Computed electron affinity, minimum direct gap and ionisation energy for films that contain germanium

Using SIESTA, the electron affinity, minimum direct gap and ionisation energy were calculated at the PBEsol level for 8 films that contain germanium, and the values are summarised in the following table. The geometries were taken from earlier relaxations performed with PBE.

```
crystal        crystal structure             film  electron affinity (eV)  minimum direct gap (eV)  ionisation energy (eV)
Ge3N4(0001)               P6_3/m            7.8 Å                   5.152                      0.6                    5.78
Al4GeO8(001)                C2/m           22.9 Å                   4.925                      1.8                    6.71
Ge2SiN4(010)              P2_1/m            6.1 Å                   4.822                      1.3                    6.08
Si6GeC(11-20)               P3m1            9.2 Å                   4.460                      0.6                    4.85
Ag2GeS3(010)              Cmc2_1            7.0 Å                   4.398                      1.3                    5.71
MgGeP2(110)                I-42d            8.2 Å                   4.279                      1.0                    5.24
Ge3C(11-20)               P6_3mc            3.7 Å                   3.958                      0.3                    4.13
Si3Ge(100)                    C2  6.8 Å, H-capped                   3.722                      1.1                    4.30
```

Broadly speaking, the minimum direct gap follows the ionisation energy: where one is higher, the other is usually larger. Ge3N4(0001) and Si3Ge(100) depart from this pattern: with 5.78 eV against 4.30 eV, Ge3N4(0001) has the higher ionisation energy, yet its minimum direct gap of 0.6 eV is smaller than the 1.1 eV found for Si3Ge(100).

A similar ionisation energy does not imply a similar minimum direct gap: Ge3N4(0001) and Ag2GeS3(010), at 5.78 eV and 5.71 eV, have minimum direct gaps of 0.6 eV and 1.3 eV respectively. Values of the minimum direct gap range from 0.3 eV for Ge3C(11-20) to 1.8 eV for Al4GeO8(001).